This table covers 8 crystals that contain tin. Listed are mean nearest-neighbour distance and density, calculated at the CHGNet 0.3.0 level with the chgnet package. Unlike the other columns, mean atomic mass follows from the formula alone.

```
crystal    structure  mean nearest-neighbour distance (Å)  mean atomic mass (u)  density (g/cm³)
SnS         wurtzite                                2.713                    75             4.10
Cu2ZnSnS4        I-4                                2.338                    55             4.48
SnS        rock salt                                2.926                    75             5.00
Sn5Te3SeS       I4mm                                2.924                   109             5.84
TiSnO4          R-3m                                2.138                    38             6.14
Hf2SiSnO8         P2                                1.917                    53             7.82
RhSn       NiAs type                                2.705                   111             9.40
WSn2          P6_222                                2.898                   140            11.45
```

Mean nearest-neighbour distance and mean atomic mass tend to rise together: where mean nearest-neighbour distance is larger, mean atomic mass is usually higher. An exception: SnS (rock salt) has a mean nearest-neighbour distance of 2.926 Å against 2.705 Å for RhSn, so the larger value, but a mean atomic mass of 75 u against 111 u, which is lower. Values of mean nearest-neighbour distance range from 1.917 Å for Hf2SiSnO8 to 2.926 Å for SnS (rock salt). A similar mean nearest-neighbour distance does not mean a similar mean atomic mass: SnS (rock salt) and WSn2 have 2.926 Å and 2.898 Å, but 75 u and 140 u.